For 7 tin vacancies, we calculated the defect formation energy, outward shift of the neighbours and maximum shift of a host atom with PBE, using the unnamed plane-wave code. The results are collected in the table below.

```
crystal   crystal structure                                                                 defect  defect formation energy (eV)  mean outward shift of neighbours (Å)  max. shift of a host atom (Å)
Si5GeSn2                 Cm             Sn vacancy (next to 1 Ge, 2 Si and 1 Sn), cell of 31 atoms                           2.0                                −0.502                          1.198
Si3Sn                 P-4m2  Sn vacancy, +1.6% biaxial strain in the (001) plane, cell of 31 atoms                           3.5                                −0.401                          0.586
SiGe4Sn3                 Cm                             Sn vacancy (site 2 of 3), cell of 31 atoms                           1.7                                −0.342                          0.631
SiGeSnN4                 Pm                             Sn vacancy (site 1 of 2), cell of 27 atoms                           6.5                                −0.221                          0.511
Cs2SnI6               Fm-3m                                           Sn vacancy, cell of 35 atoms                           4.9                                −0.019                          0.115
SnPS3                    Pc                             Sn vacancy (9-fold site), cell of 39 atoms                           2.4                                 0.077                          1.023
SnC                  P6_3mc                             Sn vacancy (site 1 of 3), cell of 35 atoms                           6.0                                 0.270                          0.276
```

As a rule, though not a strict one, the maximum shift of a host atom decreases as the defect formation energy increases. One exception is given by the Sn vacancy in SiGeSnN4 and the Sn vacancy in Cs2SnI6: the defect formation energy is higher for the Sn vacancy in SiGeSnN4 (6.5 eV) than for the Sn vacancy in Cs2SnI6 (4.9 eV), while the maximum shift of a host atom is larger for the Sn vacancy in SiGeSnN4 (0.511 Å) than for the Sn vacancy in Cs2SnI6 (0.115 Å). Of all the entries, the Sn vacancy in SiGeSnN4 reaches the highest defect formation energy (6.5 eV), while the Sn vacancy in SiGe4Sn3 has the lowest defect formation energy (1.7 eV). All defects are neutral, and their energies refer to atoms exchanged with the pure elements.